**Calculated degree of spin polarisation near the Fermi level, density of states near the Fermi level and maximum atomic spin moment of crystals that contain germanium**

Calculations with PBEsol in FLEUR gave the degree of spin polarisation near the Fermi level, density of states near the Fermi level and maximum atomic spin moment of 9 crystals that contain germanium. The table shows the results. The crystal structures had been relaxed with PBE before these calculations.

| crystal | structure | degree of spin polarisation (%) | DOS within 0.2 eV of the Fermi level (states/eV per atom) | max. spin moment of an atom (μB) |
|---|---|---|---|---|
| Co2PdRuGe2 | P-6m2 | 48.69 | 1.3 | 1.11 |
| Mn6AlGe | P4/mmm | 36.94 | 1.2 | 1.75 |
| Mn6GaGe | P4/mmm | 32.97 | 1.2 | 1.93 |
| ScFeGe | P-62m | 49.60 | 1.1 | 1.94 |
| Mn3CrGe4 | R3 | 21.71 | 0.8 | 2.00 |
| Mn3GaFe3Ge | P4mm | 23.71 | 0.7 | 2.16 |
| Mn6GePb | P4/mmm | 25.99 | 1.0 | 2.37 |
| Mn2CoCuGe2 | P-6m2 | 14.27 | 0.7 | 2.82 |
| Mn2HgIr4Ge | R-3m | 87.02 | 0.6 | 3.43 |

In this table, the density of states near the Fermi level of Co2PdRuGe2 is the highest, at 1.3 states/eV per atom. That of Mn2HgIr4Ge is the lowest, at 0.6 states/eV per atom. In most cases, a higher density of states near the Fermi level comes with a smaller maximum atomic spin moment. Mn6GePb and Mn3CrGe4 break the pattern. The density of states near the Fermi level is 1.0 states/eV per atom for Mn6GePb and 0.8 states/eV per atom for Mn3CrGe4. The maximum atomic spin moment is 2.37 μB for Mn6GePb and 2.00 μB for Mn3CrGe4, so that of Mn6GePb is larger.